Results for crystals of three elements: maximum zone-centre phonon frequency without LO shift, band gap, minimum optical phonon frequency and refractive index

For 6 crystals of three elements, the table gives the maximum zone-centre phonon frequency without LO shift, band gap, minimum optical phonon frequency and refractive index, all calculated in VASP 6.6.1 at the PBEsol level.

```
crystal  structure  max. phonon at Γ, no LO shift (cm⁻¹)  band gap (eV)  min. optical phonon at Γ (cm⁻¹)  long-wavelength refractive index
SnSiO4        Cmmm                                 826.2           2.11                            135.0                               2.0
YNbO4         Cmmm                                 784.4           2.30                           -179.7                               2.3
NbGaF8        Cmmm                                 738.3           3.48                             35.9                               1.6
YAlN2        P-4m2                                 608.0           0.78                            237.8                               2.5
CaPbO3         R-3                                 535.1           1.53                            100.6                               2.2
YCuS2        P-4m2                                 315.7           1.22                             46.8                               2.8
```

At 3.48 eV, the band gap of NbGaF8 is the largest band gap here. The smallest band gap is that of YAlN2, at 0.78 eV. On the whole, a higher refractive index goes along with a smaller band gap in this table. Not every pair fits. The refractive index of YNbO4 is higher than that of SnSiO4 (2.3 against 2.0), and still the band gap of YNbO4 is larger (2.30 eV against 2.11 eV). For the 3 crystals that contain yttrium, the mean band gap comes to 1.43 eV. The remaining crystals average 2.37 eV. A negative frequency in this table stands for an imaginary one, so the structure is not stable in this form.